### Crystals that contain hydrogen: calculated Poisson's ratio, density, longitudinal speed of sound and bulk modulus

The Poisson's ratio, density, longitudinal speed of sound and bulk modulus given below for 13 crystals that contain hydrogen come from calculations with MACE-MPA-0 in MACE 0.3.16.

| crystal | structure | Poisson's ratio | density (g/cm³) | longitudinal speed of sound (km/s) | bulk modulus (GPa) |
|---|---|---|---|---|---|
| CaMgH4 | P2_1/m | 0.2676 | 1.75 | 6.4 | 41.7 |
| ZrSnH4 | R-3m | 0.2965 | 6.11 | 5.1 | 95.7 |
| CrH2 | fluorite | 0.2195 | 5.18 | 6.2 | 104.2 |
| CoRuH3 | Cmcm | 0.3919 | 7.92 | 5.3 | 169.5 |
| SrH2 | Pnma | 0.2386 | 3.27 | 4.4 | 34.4 |
| Zn4AsPH2O10 | P1 | 0.2873 | 4.12 | 4.7 | 55.2 |
| LiCuH2 | R-3m | 0.2150 | 3.22 | 4.0 | 26.9 |
| NiPdH4S2O10 | P-1 | 0.2612 | 3.26 | 4.3 | 34.2 |
| ZnSiH2O4 | Pm | 0.2063 | 4.24 | 7.1 | 107.6 |
| Mg2InTlH6 | P4/mmm | 0.2627 | 4.91 | 3.8 | 39.4 |
| Rb2PtH6 | Fm-3m | 0.3635 | 4.04 | 2.9 | 24.2 |
| YBiH2O4 | Pm | 0.3117 | 6.19 | 4.8 | 90.9 |
| Th2AlH4 | I4/mcm | 0.2483 | 8.69 | 4.5 | 98.7 |

The highest density in the table belongs to Th2AlH4, at 8.69 g/cm³, while CaMgH4 has the lowest, at 1.75 g/cm³. There is a general tendency for the density to be higher where the bulk modulus is higher. A counterexample is CaMgH4, whose bulk modulus (41.7 GPa) is higher than that of Rb2PtH6 (24.2 GPa) but whose density (1.75 g/cm³) is lower than the value for Rb2PtH6 (4.04 g/cm³).

Calculations of this kind leave open whether every crystal here can be made, and some of them exist only on paper.